# Point defects in crystals that contain bromine and their calculated distance to the site's neighbours and substitution energy

The entries in the table are the distance to the site's neighbours and substitution energy of 12 point defects in crystals that contain bromine, computed with MACE-MPA-0+D3(BJ) in MACE.

| crystal | crystal structure | defect | mean distance to neighbours (Å) | substitution energy (eV) |
|---|---|---|---|---|
| Sr2BrN | R-3m | C-doped, cell of 28 atoms | 2.67 | 3.3 |
| Ba2BrClF2 | P4mm | Se-doped, cell of 24 atoms | 3.41 | 2.8 |
| KBr | R-3m | S-doped, −2.4% biaxial strain in the (111) plane, cell of 32 atoms | 3.08 | 2.7 |
| Cs3RbI2Br2 | R-3m | Se-doped, cell of 32 atoms | 3.55 | 2.1 |
| Rb2IBr | P4/mmm | Se-doped, cell of 32 atoms | 3.35 | 2.0 |
| LaBr3 | P6_3/m | Se-doped, cell of 24 atoms | 3.44 | 1.9 |
| CdHgI2Br2 | P-4m2 | Te-doped, cell of 24 atoms | 2.77 | 1.8 |
| MgBr2 | CdI2 type | S-doped, −0.5% biaxial strain in the (0001) plane, cell of 27 atoms | 2.40 | 1.7 |
| SbSBr | Pnma | Te-doped, cell of 24 atoms | 2.95 | 1.6 |
| CdHgBr4 | P-4m2 | Al-doped, +2% biaxial strain in the (001) plane, cell of 24 atoms | 2.35 | -0.5 |
| ZnSnBr6 | – | Al-doped, sheet, cell of 32 atoms | 2.54 | -0.8 |
| Al2Se2BrCl | Pmm2 | O-doped, −1.2% biaxial strain in the (001) plane, cell of 24 atoms | 1.76 | -1.1 |

The highest substitution energy in the table belongs to C-doped Sr2BrN (3.3 eV), the lowest to O-doped Al2Se2BrCl (-1.1 eV). On the whole, the distance to the site's neighbours is larger where the substitution energy is higher. An exception is found in C-doped Sr2BrN and Se-doped LaBr3, where the crystal with the higher substitution energy, C-doped Sr2BrN (3.3 eV against 1.9 eV), has the smaller distance to the site's neighbours, 2.67 Å against 3.44 Å.